# Outward shift of the neighbours, maximum shift of a host atom and density of states near the Fermi level of point defects in crystals that contain palladium

In this example we look at 18 point defects in crystals that contain palladium. For each of them the table gives the outward shift of the neighbours, maximum shift of a host atom and density of states near the Fermi level, all calculated with PBEsol using VASP 6.6.1.

\begin{tabular}{lrrrrr}
\hline
crystal & crystal structure & defect & mean outward shift of neighbours (Å) & max. shift of a host atom (Å) & DOS within 0.4 eV of the Fermi level (states/eV per atom) \\
\hline
Pd6Si2Ge & P-62m & Si vacancy, cell of 26 atoms & 0.04 & 1.7 & 0.35 \\
PdTeSe & P3m1 & Te vacancy, cell of 26 atoms & 0.00 & 0.1 & 0.49 \\
Co3PdSi4 & R3 & Co-on-Pd antisite, cell of 32 atoms & -0.06 & 0.1 & 0.34 \\
NaYPd10 & P6/mmm & Pd vacancy (8-fold site), cell of 35 atoms & -0.10 & 0.2 & 0.85 \\
CoPd & R-3m & Pd-on-Co antisite, cell of 32 atoms & 0.05 & 0.1 & 1.18 \\
La2CuPdSb4 & P-4m2 & La-on-Pd antisite, cell of 32 atoms & 0.28 & 0.7 & 0.41 \\
PdPtSi & I-4m2 & Pd-on-Si antisite, cell of 24 atoms & 0.11 & 0.1 & 0.38 \\
Pd2Si & P-62m & Pd-on-Si antisite (site 1 of 2), cell of 27 atoms & 0.15 & 0.8 & 0.34 \\
Ag2AuPd & Pmm2 & Ag vacancy (next to 6 Ag, 4 Au and 2 Pd), cell of 31 atoms & -0.04 & 0.1 & 0.34 \\
Pd4SiGe & P-6 & Ge-on-Si antisite (site 2 of 2), cell of 36 atoms & 0.04 & 0.1 & 0.22 \\
FeNiPd2 & P2/m & Ni-on-Pd antisite (next to 4 Fe, 2 Ni and 6 Pd), cell of 32 atoms & -0.04 & 0.1 & 1.04 \\
Cu3Pd & P4/mmm & Pd vacancy, −2\% biaxial strain in the (001) plane, cell of 31 atoms & -0.06 & 0.1 & 0.33 \\
MgPd & CsCl type & Pd-on-Mg antisite, cell of 32 atoms & 0.03 & 0.1 & 0.37 \\
MgPd5P & P4/mmm & Mg-on-Pd antisite (12-fold site), cell of 28 atoms & 0.02 & 0.1 & 0.24 \\
NiPdSi4 & R-3m & Si-on-Pd antisite, cell of 24 atoms & 0.01 & 0.0 & 0.32 \\
PdSi & Pnma & Pd vacancy, cell of 31 atoms & -0.09 & 0.2 & 0.27 \\
PdRuSi4 & R-3m & Pd-on-Ru antisite, cell of 24 atoms & 0.04 & 0.0 & 0.27 \\
PdSe & NiAs type & Se-on-Pd antisite, cell of 36 atoms & 0.06 & 0.1 & 0.53 \\
\hline
\end{tabular}

Knowing the density of states near the Fermi level of a crystal in this table does not tell us much about its maximum shift of a host atom, since the two show no clear relation here. Reading down the column, we find that the density of states near the Fermi level is highest for the Pd-on-Co antisite in CoPd, at 1.18 states/eV per atom, and lowest for the Ge-on-Si antisite in Pd4SiGe, at 0.22 states/eV per atom. If we separate the crystals that contain silicon from the others, we find a mean density of states near the Fermi level of 0.31 states/eV per atom for these 8 and 0.58 states/eV per atom for the remaining ones.